For 12 crystals that contain tungsten, the volume per atom, formation energy and density were calculated with r2SCAN+rVV10 using VASP 6.6.1, and the table gives the results.

| crystal | volume per atom (Å³) | formation energy (eV/atom) | density (g/cm³) |
|---|---|---|---|
| WO3 (P4/nmm) | 13.9 | -2.2744 | 6.9 |
| W3Mo (P2/m) | 15.7 | 0.0041 | 17.2 |
| WMo (P4/mmm) | 16.1 | 0.3961 | 14.4 |
| NbW (Cmmm) | 16.7 | -0.0198 | 13.8 |
| TaWS4 (P-6m2) | 18.8 | -1.0964 | 7.3 |
| WSeS (R3m) | 19.3 | -0.7784 | 8.5 |
| NbW2MoSe8 (P-6m2) | 21.1 | -0.7271 | 7.8 |
| Ti2WSe6 (C2/m) | 21.4 | -0.9671 | 6.5 |
| TaWSe4 (P-6m2) | 21.5 | -0.7468 | 8.8 |
| HfWTe2Se2 (P3m1) | 25.5 | -0.6077 | 8.4 |
| ReW2MoTe8 (Pmm2) | 25.8 | -0.0774 | 8.9 |
| TaW2MoTe8 (Pmm2) | 26.1 | -0.2076 | 8.8 |

In most pairs, the crystal with the higher density also has the higher formation energy. WSeS and NbW2MoSe8 run against this tendency: WSeS has the higher density (8.5 g/cm³ against 7.8 g/cm³), yet its formation energy is lower, -0.7784 eV/atom against -0.7271 eV/atom. Another case runs against the trend. TaWSe4 has a higher density than HfWTe2Se2, 8.8 g/cm³ against 8.4 g/cm³, but its formation energy of -0.7468 eV/atom is lower than the -0.6077 eV/atom of HfWTe2Se2. The highest formation energy in the table belongs to WMo, at 0.3961 eV/atom, and the lowest to WO3, at -2.2744 eV/atom. Split by whether they contain molybdenum, the crystals differ in mean formation energy: -0.1224 eV/atom for those 5, -0.9272 eV/atom for the others.